### Crystals that contain zirconium, formation energy and mean nearest-neighbour distance from calculation

For 8 crystals that contain zirconium, the formation energy and mean nearest-neighbour distance given below were calculated with rev-vdW-DF2 using VASP.

| crystal | structure | formation energy (eV/atom) | mean nearest-neighbour distance (Å) |
|---|---|---|---|
| ZrTa2SnS8 | P2 | -1.109 | 2.4724 |
| Zr2WSnS8 | P3m1 | -1.089 | 2.5346 |
| Zr2SeS3 | P-3m1 | -1.622 | 2.5882 |
| Zr4Se5S3 | Cm | -1.336 | 2.5899 |
| Zr2WSnSe8 | P3m1 | -0.785 | 2.6694 |
| ZrReTe2S2 | P-6m2 | -0.443 | 2.6816 |
| ZrTeSe | R3m | -1.004 | 2.7797 |
| ZrMoTe4 | P2/m | -0.448 | 2.7954 |

Crystals with a larger mean nearest-neighbour distance generally have a higher formation energy. Although the mean nearest-neighbour distance of Zr2SeS3 is larger than that of ZrTa2SnS8 (2.5882 Å against 2.4724 Å), its formation energy is lower (-1.622 eV/atom against -1.109 eV/atom).

Zr4Se5S3 and Zr2WSnS8 also depart from the tendency: Zr4Se5S3 has the larger mean nearest-neighbour distance (2.5899 Å against 2.5346 Å), yet its formation energy is lower (-1.336 eV/atom against -1.089 eV/atom). The formation energy ranges from -1.622 eV/atom for Zr2SeS3 to -0.443 eV/atom for ZrReTe2S2.